### Computed change in volume per atom and distance to the site's neighbours for a set of aluminium-doped crystals that contain oxygen

MACE 0.3.16 calculations at the MACE-MPA-0 level supplied the change in volume per atom and distance to the site's neighbours of the 11 aluminium-doped crystals that contain oxygen collected here.

```json
[
  {"crystal": "Y2Si2O7", "crystal structure": "C2/m", "defect": "Al-doped, cell of 33 atoms", "change in volume (%)": 1.791, "mean distance to neighbours (Å)": 1.764},
  {"crystal": "SiO2", "crystal structure": "C2/c", "defect": "Al-doped, cell of 24 atoms", "change in volume (%)": 2.352, "mean distance to neighbours (Å)": 1.756},
  {"crystal": "Ca2Ga2O5", "crystal structure": "Ima2", "defect": "Al-doped, cell of 36 atoms", "change in volume (%)": -1.257, "mean distance to neighbours (Å)": 1.956},
  {"crystal": "MgZnO2", "crystal structure": "R3m", "defect": "Al-doped, +3% biaxial strain in the (0001) plane, cell of 28 atoms", "change in volume (%)": -0.362, "mean distance to neighbours (Å)": 1.822},
  {"crystal": "SiGe3O8", "crystal structure": "Cmmm", "defect": "Al-doped, cell of 24 atoms", "change in volume (%)": -0.932, "mean distance to neighbours (Å)": 1.904},
  {"crystal": "SiGeN2O", "crystal structure": "Cm", "defect": "Al-doped, cell of 35 atoms", "change in volume (%)": -0.103, "mean distance to neighbours (Å)": 1.828},
  {"crystal": "ZnSiO3", "crystal structure": "R32", "defect": "Al-doped, cell of 40 atoms", "change in volume (%)": 0.830, "mean distance to neighbours (Å)": 1.936},
  {"crystal": "V2Zn3O8", "crystal structure": "Cmce", "defect": "Al-doped, cell of 26 atoms", "change in volume (%)": -1.990, "mean distance to neighbours (Å)": 1.960},
  {"crystal": "MgZn7O8", "crystal structure": "P3m1", "defect": "Al-doped, cell of 48 atoms", "change in volume (%)": -0.391, "mean distance to neighbours (Å)": 1.813},
  {"crystal": "Mg2SiO4", "crystal structure": "Imma", "defect": "Al-doped, cell of 28 atoms", "change in volume (%)": -1.361, "mean distance to neighbours (Å)": 1.985},
  {"crystal": "Si2N2O", "crystal structure": "Cmc2_1", "defect": "Al-doped, cell of 30 atoms", "change in volume (%)": 0.695, "mean distance to neighbours (Å)": 1.822}
]
```

Where the change in volume per atom is larger, the distance to the site's neighbours is usually smaller. One pair that goes against it is Al-doped ZnSiO3 and Al-doped MgZn7O8. Although Al-doped ZnSiO3 has the larger change in volume per atom, 0.830 % compared with -0.391 %, its distance to the site's neighbours of 1.936 Å is larger than the 1.813 Å of Al-doped MgZn7O8. At the top stands Al-doped Mg2SiO4, whose distance to the site's neighbours of 1.985 Å is the largest in the table. At the other end lies Al-doped SiO2, at 1.756 Å.